**Ionisation energy, electron affinity and minimum direct gap for films that contain aluminium**

Calculated ionisation energy, electron affinity and minimum direct gap of 6 films that contain aluminium are given below. Method: PBE+D3(BJ). Program: SIESTA 5.4.2. Geometry relaxation was done separately, with LDA.

| crystal | crystal structure | film | ionisation energy (eV) | electron affinity (eV) | minimum direct gap (eV) |
|---|---|---|---|---|---|
| AlAs(10-10) | wurtzite | 3.4 Å | 5.5 | 3.0 | 2.626 |
| AlGaO3(11-20) | R3c | 9.7 Å | 7.0 | 4.6 | 2.401 |
| AlP(10-10) | wurtzite | 10.0 Å | 5.6 | 3.7 | 1.950 |
| Al3In2As3P2(11-20) | R3m | 8.1 Å | 5.2 | 4.0 | 1.538 |
| Al3GaSbAs3(010) | Cm | 8.1 Å | 5.0 | 4.0 | 1.305 |
| AlB3As2P2(11-20) | R3m | 6.8 Å | 5.1 | 4.5 | 0.989 |

In most cases, the higher the ionisation energy, the larger the minimum direct gap. Compare AlGaO3(11-20) and AlAs(10-10): ionisation energy 7.0 eV against 5.5 eV, minimum direct gap 2.401 eV against 2.626 eV. Here the higher ionisation energy comes with a minimum direct gap that is smaller. Crystals that contain phosphorus (3 of them) average 1.492 eV in minimum direct gap. The remaining crystals average 2.111 eV.